We calculate the volume per atom, formation energy and density of 7 crystals of space group Immm that contain silicon with PBE in SIESTA 5.4.2, and the following table reports the results. We derive the mean atomic mass from the formula alone, not from the calculations.

```
crystal     volume per atom (Å³)  mean atomic mass (u)  formation energy (eV/atom)  density (g/cm³)
CoIr2Si6                   14.80                    68                       -0.44            7.628
Co3Ni2Si10                 13.10                    38                       -0.42            4.860
CoPt2Si6                   15.23                    69                       -0.41            7.480
CoNi2Si6                   13.25                    38                       -0.39            4.803
SiSn3S8                    23.12                    53                       -0.30            3.834
CoPd2Si6                   15.18                    49                       -0.25            5.351
SiSn3Se8                   27.43                    85                       -0.13            5.125
```

- A larger volume per atom tends to go with a higher formation energy in this table.
- CoIr2Si6 and Co3Ni2Si10 depart from the trend. With a volume per atom of 14.80 Å³, CoIr2Si6 exceeds Co3Ni2Si10 (13.10 Å³), yet the formation energy of CoIr2Si6, -0.44 eV/atom, is lower than that of Co3Ni2Si10, -0.42 eV/atom.
- CoPt2Si6 and CoPd2Si6 have nearly the same volume per atom, 15.23 Å³ and 15.18 Å³, yet their formation energy differs clearly: -0.41 eV/atom against -0.25 eV/atom.